Table of transverse speed of sound, mean nearest-neighbour distance, lattice parameter b and shear modulus: crystals of space group P1 that contain sulfur

This table holds calculated transverse speed of sound, mean nearest-neighbour distance, lattice parameter b and shear modulus for 11 crystals of space group P1 that contain sulfur. The method was SevenNet-l3i5, and the program was SevenNet.

\begin{tabular}{lrrrr}
\hline
crystal & transverse speed of sound (km/s) & mean nearest-neighbour distance (Å) & b (Å) & shear modulus (GPa) \\
\hline
Na4Mg2SeS3 & 2.4 & 2.6658 & 7.9068 & 11.75 \\
Ca4Zr4S11O & 3.0 & 2.5143 & 7.0048 & 30.61 \\
AlAgTeS & 1.8 & 2.4546 & 7.2013 & 14.84 \\
Ga2CuAgTe2SeS & 1.8 & 2.4527 & 6.0007 & 16.98 \\
AlGa3TeSeS2 & 1.8 & 2.3923 & 7.1460 & 12.15 \\
Al3GaTeSeS2 & 2.1 & 2.3809 & 7.1059 & 14.71 \\
Al3Ga5Te2Se2S4 & 1.8 & 2.3790 & 7.1742 & 12.32 \\
Ca4Zr4S7O5 & 2.7 & 2.2248 & 6.8731 & 26.37 \\
Hf4SO7 & 2.5 & 2.1029 & 5.2721 & 62.25 \\
ZrGe2S2O4 & 2.4 & 1.8901 & 5.8478 & 21.35 \\
TiGe2S2O4 & 2.3 & 1.8724 & 5.9104 & 16.70 \\
\hline
\end{tabular}

A larger mean nearest-neighbour distance tends to go with a larger lattice parameter b, though not without exceptions. An exception is Ca4Zr4S11O. Its mean nearest-neighbour distance, 2.5143 Å, is larger than that of Al3Ga5Te2Se2S4, 2.3790 Å, but its lattice parameter b, 7.0048 Å, is smaller than the 7.1742 Å of Al3Ga5Te2Se2S4. At the ends of the mean nearest-neighbour distance range stand TiGe2S2O4, with 1.8724 Å, and Na4Mg2SeS3, with 2.6658 Å. Not all of these crystals are necessarily possible to make, which these calculations cannot show, and some exist only on paper.